## Computed density, mean nearest-neighbour distance and density of states near the Fermi level of crystals of two elements

9 crystals of two elements, each with its density, mean nearest-neighbour distance and density of states near the Fermi level. The numbers come from my optB86b-vdW calculations in VASP.

| crystal | structure | density (g/cm³) | mean nearest-neighbour distance (Å) | DOS within 0.2 eV of the Fermi level (states/eV per atom) |
|---|---|---|---|---|
| ZrHf | P-3m1 | 10.01 | 3.1158 | 0.9 |
| MgSn | rock salt | 4.51 | 2.9756 | 0.6 |
| SrIr2 | cubic Laves | 13.72 | 2.8800 | 1.1 |
| Al5Ag | C2/m | 4.05 | 2.8394 | 0.4 |
| TiAl5 | C2/m | 3.11 | 2.7926 | 0.7 |
| V5Mo3 | P4/mmm | 8.08 | 2.6228 | 1.0 |
| TiCu7 | Fm-3m | 8.26 | 2.5963 | 0.7 |
| Ni3Pt | Cu3Au type | 12.91 | 2.5653 | 1.7 |
| RhGe | Pnma | 9.49 | 2.4845 | 0.5 |

The density of states near the Fermi level and the density tend to rise together in this table. TiAl5 and RhGe go against this. TiAl5 has the higher density of states near the Fermi level (0.7 states/eV per atom against 0.5 states/eV per atom), yet its density is lower: 3.11 g/cm³ against 9.49 g/cm³. The density is highest for SrIr2, with 13.72 g/cm³, and lowest for TiAl5, with 3.11 g/cm³.